### The surface energy and minimum direct gap of films with (110) faces

For 11 films with (110) faces, the surface energy and minimum direct gap were calculated with LDA in GPAW. The values are collected in the following table.

| crystal | crystal structure | film | surface energy (J/m²) | minimum direct gap (eV) |
|---|---|---|---|---|
| GaAs(110) | Pa-3 | 12.2 Å | 0.84 | 0.187 |
| RbBr(110) | CsCl type | 11.2 Å | 0.23 | 3.679 |
| CdF2(110) | fluorite | 9.4 Å | 0.76 | 3.074 |
| MgO(110) | zinc blende | 6.4 Å | 1.57 | 3.194 |
| Pb2SeS(110) | P4/mmm | 11.9 Å | 0.31 | 0.842 |
| CaF2(110) | fluorite | 15.1 Å | 0.81 | 5.938 |
| ZnSnP2(110) | I-42d | 3.9 Å | 0.77 | 1.424 |
| CdTe(110) | zinc blende | 11.3 Å | 0.36 | 1.232 |
| Sc2Si2O7(110) | C2/m | 10.1 Å | 1.15 | 4.370 |
| SrF2(110) | fluorite | 10.0 Å | 0.72 | 5.697 |
| Na2S(110) | antifluorite | 11.3 Å | 0.48 | 2.308 |

With 5.938 eV, the minimum direct gap of CaF2(110) is the largest in the table. That of GaAs(110), 0.187 eV, is the smallest. Knowing the surface energy of a crystal in this table gives no clear indication of its minimum direct gap. Of the crystals in the table, 3 contain fluorine. Their mean minimum direct gap is 4.903 eV, against 2.155 eV for the others.